The table below covers 14 crystals that contain gold and gives the minimum optical phonon frequency and bulk modulus of each. SevenNet-l3i5 calculations in SevenNet supply every value.

| crystal | structure | min. optical phonon at Γ (cm⁻¹) | bulk modulus (GPa) |
|---|---|---|---|
| Ga2CuAuSe4 | I-4 | 18 | 57 |
| Cu3AuSn4 | P2/m | 29 | 74 |
| Cd2NiAuPb2 | F222 | 30 | 57 |
| CuAgAu2Sn4 | P2/m | 31 | 67 |
| Ta6AuPd | Pm-3 | 31 | 204 |
| In3Ni2Au | Cccm | 31 | 100 |
| InCoAu2Bi | P3m1 | 33 | 37 |
| CoCuAu2Sn4 | P2/m | 36 | 82 |
| Ni2CuAuSn4 | P2/m | 38 | 89 |
| InNiAg2Au | R3m | 39 | 105 |
| LaScAu2O4 | C2/m | 61 | 107 |
| Ta6CuAu | Pm-3 | 63 | 189 |
| Au2C3I | R-3m | 78 | 119 |
| Ni7Au | P4/mmm | 104 | 200 |

In most cases, a crystal whose minimum optical phonon frequency is higher also has a higher bulk modulus. The tendency does not hold for InNiAg2Au and Ta6AuPd. Although InNiAg2Au has a higher minimum optical phonon frequency (39 cm⁻¹, against 31 cm⁻¹ for Ta6AuPd), its bulk modulus of 105 GPa is lower than the 204 GPa of Ta6AuPd. InCoAu2Bi shows the lowest bulk modulus (37 GPa), while Ta6AuPd shows the highest (204 GPa).